I calculated the densities of states near the Fermi level of 12 crystals that contain silicon with r2SCAN, using VASP, and collect the results in the table below. The structures used here had been relaxed with PBEsol in advance. The mean atomic mass follows from the formula and does not depend on the calculations.

| crystal | structure | mean atomic mass (u) | DOS within 0.2 eV of the Fermi level (states/eV per atom) |
|---|---|---|---|
| TaNi6SiGe | P-6 | 70 | 0.425 |
| Cu6SiSn | Pmm2 | 66 | 0.232 |
| Ni2SiGe | P2_1 | 55 | 0.340 |
| HfW3Si4 | Pmm2 | 105 | 0.374 |
| Sc2SiGe | Amm2 | 48 | 0.454 |
| SnGeSiC | R3m | 58 | 0.215 |
| CoNiRuSi6 | P3m1 | 43 | 0.324 |
| Ni2Si | P6_3/mmc | 48 | 0.533 |
| CoNi2Si6 | I4/mmm | 38 | 0.129 |
| WSiGe | P4/mmm | 95 | 0.131 |
| TaSiAs | P3_212 | 95 | 0.408 |
| Si3Sn5 | P3m1 | 85 | 0.131 |

I see no systematic connection between the density of states near the Fermi level and the mean atomic mass in these data. In this set, the density of states near the Fermi level is highest for Ni2Si and lowest for CoNi2Si6, at 0.533 states/eV per atom and 0.129 states/eV per atom respectively. Of the crystals in the table, 3 contain tin. Their density of states near the Fermi level averages 0.193 states/eV per atom, against 0.346 states/eV per atom for all others.